Using ABINIT at the revPBE level, the Fermi velocity and density of states near the Fermi level were computed for 9 crystals that contain titanium, and the table below reports them. The structures used here were relaxed beforehand with PBEsol, a separate method from the one used for the properties. No calculation is needed for the mean atomic mass, since it follows from the formula alone.

```json
[
  {"crystal": "TiW2", "structure": "Fmmm", "mean atomic mass (u)": 138.52, "mean Fermi velocity (×10⁵ m/s)": 4.6, "DOS within 0.2 eV of the Fermi level (states/eV per atom)": 0.98},
  {"crystal": "TiMoH", "structure": "Amm2", "mean atomic mass (u)": 48.27, "mean Fermi velocity (×10⁵ m/s)": 4.1, "DOS within 0.2 eV of the Fermi level (states/eV per atom)": 0.67},
  {"crystal": "TiTaAl2", "structure": "Pmmm", "mean atomic mass (u)": 70.70, "mean Fermi velocity (×10⁵ m/s)": 4.2, "DOS within 0.2 eV of the Fermi level (states/eV per atom)": 0.62},
  {"crystal": "TiAl2W", "structure": "Pmmm", "mean atomic mass (u)": 71.42, "mean Fermi velocity (×10⁵ m/s)": 4.2, "DOS within 0.2 eV of the Fermi level (states/eV per atom)": 0.51},
  {"crystal": "TiTaSi2", "structure": "P-6m2", "mean atomic mass (u)": 71.25, "mean Fermi velocity (×10⁵ m/s)": 6.6, "DOS within 0.2 eV of the Fermi level (states/eV per atom)": 0.42},
  {"crystal": "TiN", "structure": "rock salt", "mean atomic mass (u)": 30.94, "mean Fermi velocity (×10⁵ m/s)": 7.2, "DOS within 0.2 eV of the Fermi level (states/eV per atom)": 0.41},
  {"crystal": "TiNbAsC", "structure": "R3m", "mean atomic mass (u)": 56.93, "mean Fermi velocity (×10⁵ m/s)": 3.0, "DOS within 0.2 eV of the Fermi level (states/eV per atom)": 0.37},
  {"crystal": "TiNbCN", "structure": "R3m", "mean atomic mass (u)": 41.70, "mean Fermi velocity (×10⁵ m/s)": 6.4, "DOS within 0.2 eV of the Fermi level (states/eV per atom)": 0.34},
  {"crystal": "TiMoN2", "structure": "P-6m2", "mean atomic mass (u)": 42.96, "mean Fermi velocity (×10⁵ m/s)": 2.1, "DOS within 0.2 eV of the Fermi level (states/eV per atom)": 0.34}
]
```

Among all entries, TiN shows the highest Fermi velocity and TiMoN2 the lowest Fermi velocity, with values of 7.2 ×10⁵ m/s and 2.1 ×10⁵ m/s respectively. The values for density of states near the Fermi level and Fermi velocity appear unrelated in this table.